We calculated the effective electron mass, volume per atom and band gap of 17 crystals that contain germanium. The method was LDA, and the program was CP2K 2026.2. The results are in the table. The mean atomic mass came from the formula alone, not from the calculations. Band gaps from LDA are usually smaller than measured ones. LDA tends to underestimate volumes a little. The densities are then a little too high. These calculations did not show whether every crystal here can be made. Some exist only on paper.

```
crystal	structure	electron mass (mₑ)	mean atomic mass (u)	volume per atom (Å³)	band gap (eV)
MgAg2GeSe4	I-4	0.06	79	24.7	0.3
SiGe	P-3m1	0.22	50	20.6	0.4
MgCdGe2P4	I-4	0.22	51	21.5	1.4
Ge2SnN4	P2_1/m	0.24	46	13.2	1.7
Ge3N4	I-43d	0.25	39	10.9	2.4
TiGe3O6	P4/mmm	0.25	36	10.6	1.8
Ga2Ge2O7	C2/c	0.30	36	11.6	3.0
Zn2GePbP4	I-4	0.33	67	20.8	0.6
SiGe5N8	R-3m	0.37	36	9.4	2.2
GeSnO3	Amm2	0.38	48	12.8	1.3
Ca2SiGeSn2O10	C2	0.38	36	12.1	3.3
Al2Ge2O7	C2/c	0.39	28	11.1	3.9
GeSiC2	P-6m2	0.40	31	14.4	1.4
GeO2	P6_222	0.40	35	15.6	3.5
GeO2	P2_13	0.46	35	14.9	3.8
Ge3SO6	Cmcm	0.59	35	14.1	2.6
Mg2TiGeO6	R3	1.33	27	9.8	3.3
```

A larger effective electron mass generally went with a lower mean atomic mass. This was a tendency, not a strict rule. An exception appeared with GeSnO3. Its effective electron mass of 0.38 mₑ exceeded the 0.25 mₑ of TiGe3O6. Its mean atomic mass of 48 u was nonetheless higher than that of TiGe3O6, which was 36 u. Among the crystals that contain oxygen, 9 in all, the effective electron mass averaged 0.50 mₑ. The remaining crystals averaged 0.26 mₑ.